Crystals of space group P4mm: Fermi velocity and density of states near the Fermi level

The Fermi velocity and density of states near the Fermi level given here for 14 crystals of space group P4mm are computed values. They come from WC calculations carried out with GPAW. Structural relaxation was done separately, using PBE. The mean atomic mass is not a calculated result. It follows directly from the chemical formula.

| crystal | mean Fermi velocity (×10⁵ m/s) | DOS within 0.2 eV of the Fermi level (states/eV per atom) | mean atomic mass (u) |
|---|---|---|---|
| NiPtSiGe | 5.9 | 0.28 | 88.62 |
| AlNiAgPt | 5.2 | 0.45 | 97.16 |
| AlAgPtIr | 4.6 | 0.67 | 130.54 |
| TiFeCoCu | 2.1 | 0.74 | 56.55 |
| Fe2PdPt | 3.6 | 0.76 | 103.30 |
| FeCo2Ni | 3.3 | 0.86 | 58.10 |
| FeCo2Pd | 3.3 | 0.87 | 70.03 |
| TiFeCoNi | 1.9 | 0.90 | 55.33 |
| TiFeCoPt | 2.1 | 0.92 | 89.43 |
| AlCoAgPt | 2.7 | 0.92 | 97.22 |
| Co2NiAg | 2.9 | 1.05 | 71.11 |
| Ni2PdPt | 2.7 | 1.41 | 104.72 |
| FePdRh2 | 2.7 | 1.44 | 92.02 |
| MnCo2Ni | 2.0 | 1.48 | 57.87 |

Fermi velocity and density of states near the Fermi level tend to move in opposite directions. Where the Fermi velocity is higher, the density of states near the Fermi level is usually lower. FePdRh2 and TiFeCoNi run against this trend. FePdRh2 has the higher Fermi velocity (2.7 ×10⁵ m/s against 1.9 ×10⁵ m/s). Yet its density of states near the Fermi level is higher, at 1.44 states/eV per atom against 0.90 states/eV per atom. Of all crystals listed, NiPtSiGe has the highest Fermi velocity (5.9 ×10⁵ m/s). TiFeCoNi has the lowest Fermi velocity (1.9 ×10⁵ m/s). Of the crystals listed, 8 contain cobalt. These have a mean Fermi velocity of 2.5 ×10⁵ m/s, compared with 4.1 ×10⁵ m/s for the remainder.